Below are 15 crystals that contain nitrogen. For each one the product of resistivity and mean free path and basal-plane Drude plasma energy were calculated with PBEsol, using VASP.

| crystal | structure | resistivity × mean free path (×10⁻¹⁶ Ω m²) | basal-plane Drude plasma energy (eV) |
|---|---|---|---|
| WN | WC type | 5.2 | 8.274 |
| ZrHfCN | R3m | 10.4 | 6.645 |
| Hf2CrCN2 | I4/mmm | 11.8 | 6.270 |
| YHfN2 | R-3m | 11.6 | 6.254 |
| YZrN2 | R-3m | 11.7 | 6.106 |
| Ti2MoCN2 | P3m1 | 8.0 | 6.092 |
| ZrMo2CN2 | I4/mmm | 8.4 | 6.013 |
| W2N | I4_1/amd | 8.3 | 5.858 |
| ZrHfN2 | R3m | 12.6 | 5.159 |
| Nb2AlN | R-3m | 14.0 | 3.909 |
| TiSiN | I4_1md | 10.6 | 3.839 |
| ZrTaN2 | P-6m2 | 12.5 | 3.656 |
| Hf3CN | R3m | 14.4 | 3.292 |
| NbAlN2 | P3m1 | 16.6 | 3.252 |
| In2AsN | R3m | 49.5 | 2.389 |

Sort the crystals by product of resistivity and mean free path. The basal-plane Drude plasma energy then mostly falls. So a larger product of resistivity and mean free path tends to mean a lower basal-plane Drude plasma energy. The trend fails for Hf2CrCN2 and W2N. Their product of resistivity and mean free path values are 11.8 ×10⁻¹⁶ Ω m² and 8.3 ×10⁻¹⁶ Ω m². Their basal-plane Drude plasma energy values are 6.270 eV and 5.858 eV. The basal-plane Drude plasma energy of Hf2CrCN2 is higher, although its product of resistivity and mean free path is larger. The basal-plane Drude plasma energy ranges from 2.389 eV for In2AsN to 8.274 eV for WN. A similar product of resistivity and mean free path does not mean a similar basal-plane Drude plasma energy. ZrHfCN and TiSiN show this. Their product of resistivity and mean free path values are 10.4 ×10⁻¹⁶ Ω m² and 10.6 ×10⁻¹⁶ Ω m². Their basal-plane Drude plasma energy values are 6.645 eV and 3.839 eV.